For 15 point defects in crystals that contain nickel, the density of states near the Fermi level and maximum atomic spin moment were calculated with LDA, using Quantum ESPRESSO 7.5, and are listed in the table. Structural relaxation was done beforehand, with PBEsol.

| crystal | crystal structure | defect | DOS within 0.4 eV of the Fermi level (states/eV per atom) | max. spin moment of an atom (μB) |
|---|---|---|---|---|
| CoNiPd | P3m1 | 25% Mn | 1.160 | 3.11 |
| Fe3Ni4Pd3Pt2 | P2/m | 25% Cu | 0.958 | 3.07 |
| Fe3Co2Ni | P4/mmm | 16.7% Pt | 0.979 | 2.84 |
| Fe2Ni9Pt | P4/mmm | 11.1% Cu | 1.068 | 2.75 |
| FeNi3 | Cu3Au type | 25% Zn | 0.838 | 2.72 |
| FeNiPt | P3m1 | 25% Ga | 0.991 | 2.63 |
| TaNi5 | F-43m | Fe-doped, cell of 24 atoms | 0.934 | 2.54 |
| FeCo2Ni | P4/mmm | 25% Cu | 1.098 | 2.52 |
| Fe5Ni3 | C222 | 20% Zn, +2% biaxial strain in the (001) plane | 1.016 | 2.52 |
| Al5Ni2Ru3 | P2/m | 16.7% Mn | 0.418 | 2.17 |
| Ni4CuAuSn2 | R-3m | 25% Fe | 0.763 | 1.99 |
| CoNi3PdPt3 | P-4m2 | 16.7% Cu | 1.281 | 1.92 |
| Ni2Pt | P-3m1 | 25% Al | 1.159 | 0.70 |
| Al5Co2NiCu2 | P4mm | 20% Si | 0.408 | 0.37 |
| LaNi5 | P6/mmm | 10% Zn | 1.039 | 0.00 |

There is no clear connection between the maximum atomic spin moment and the density of states near the Fermi level of these crystals. The 3 crystals that contain palladium have a mean density of states near the Fermi level of 1.133 states/eV per atom, while the others have a mean of 0.893 states/eV per atom.